## Band gap, mean nearest-neighbour distance and formation energy in crystals that contain sulfur

Below are 9 crystals that contain sulfur. For each, the band gap, mean nearest-neighbour distance and formation energy are given. The values come from PBEsol calculations in GPAW.

| crystal | structure | band gap (eV) | mean nearest-neighbour distance (Å) | formation energy (eV/atom) |
|---|---|---|---|---|
| GaCuTeS | Amm2 | 0.000 | 2.373 | −0.32 |
| Cd4Hg2Se5S | P3m1 | 0.000 | 2.612 | −0.46 |
| W3MoS12 | P4mm | 0.000 | 2.209 | −0.06 |
| AgS3 | Im-3m | 0.000 | 2.553 | 0.13 |
| ScInSeS | R3m | 0.000 | 2.729 | −1.25 |
| Ga2SeS2 | Cc | 1.076 | 2.337 | −0.64 |
| VTl3Se2S2 | Fmm2 | 1.215 | 2.503 | −0.53 |
| NaInS2 | I-42d | 1.955 | 2.536 | −0.88 |
| Lu2S3 | R-3c | 2.285 | 2.626 | −2.04 |

Of all entries, AgS3 has the highest formation energy: 0.13 eV/atom. At the other end is Lu2S3, with −2.04 eV/atom. In most cases a larger band gap goes with a lower formation energy. This is a tendency, not a law. Compare VTl3Se2S2 and ScInSeS. The band gap of VTl3Se2S2 is larger: 1.215 eV against 0.000 eV. But its formation energy is higher: −0.53 eV/atom against −1.25 eV/atom.

PBEsol tends to underestimate band gaps compared with measurement.